In this table, 19 crystals that contain zirconium appear with their density of states near the Fermi level, density, mean nearest-neighbour distance and formation energy. None of the numbers were measured. All were calculated with PBE+D3(BJ) in VASP 6.6.1.

| crystal | structure | DOS within 0.2 eV of the Fermi level (states/eV per atom) | density (g/cm³) | mean nearest-neighbour distance (Å) | formation energy (eV/atom) |
|---|---|---|---|---|---|
| ZrHfNbTe6 | Cm | 0.53 | 7.70 | 2.833 | -0.6914 |
| Zr3Te2Se4 | P-3m1 | 0.24 | 6.10 | 2.753 | -1.1849 |
| ZrHfTe3Se3 | Pm | 0.23 | 7.16 | 2.726 | -0.8294 |
| ZrPt2Te5Se | P3m1 | 0.31 | 8.76 | 2.718 | -0.6112 |
| ZrMoTe2Se2 | P3m1 | 0.46 | 6.93 | 2.678 | -0.6669 |
| ZrHfNbSe6 | P3m1 | 0.34 | 6.72 | 2.649 | -1.1399 |
| ZrHfPtSe6 | P3m1 | 0.13 | 7.54 | 2.622 | -1.0132 |
| ZrHfTaSe6 | P312 | 0.37 | 7.44 | 2.621 | -1.1346 |
| ZrTiTeSe3 | Pm | 0.30 | 5.92 | 2.618 | -1.0984 |
| ZrTaSe4 | P2/m | 0.37 | 7.25 | 2.617 | -1.0493 |
| ZrPtTe2Se2 | Pm | 0.15 | 8.04 | 2.617 | -0.7206 |
| ZrReSe4 | P-6m2 | 0.61 | 7.48 | 2.604 | -0.6269 |
| ZrWSe4 | P2/m | 0.52 | 7.66 | 2.587 | -0.7675 |
| ZrTiSe4 | P2/m | 0.22 | 5.63 | 2.586 | -1.2121 |
| ZrHf2TeS5 | P3m1 | 0.16 | 6.00 | 2.578 | -1.5321 |
| ZrMoTeS3 | P3m1 | 0.62 | 5.57 | 2.543 | -0.9442 |
| ZrHfNbS6 | P3m1 | 0.30 | 5.00 | 2.520 | -1.4649 |
| ZrTaS4 | P-6m2 | 0.44 | 5.50 | 2.518 | -1.2867 |
| ZrTiBr3Cl3 | P31m | 0.54 | 3.68 | 2.510 | -1.6660 |

At the top end of the density of states near the Fermi level range stands ZrMoTeS3 with 0.62 states/eV per atom. The bottom end is ZrHfPtSe6 with 0.13 states/eV per atom. As far as this table goes, density of states near the Fermi level does not follow formation energy in any clear way. For the crystals that contain platinum, 3 in number, the mean density of states near the Fermi level is 0.20 states/eV per atom. The rest come to 0.39 states/eV per atom.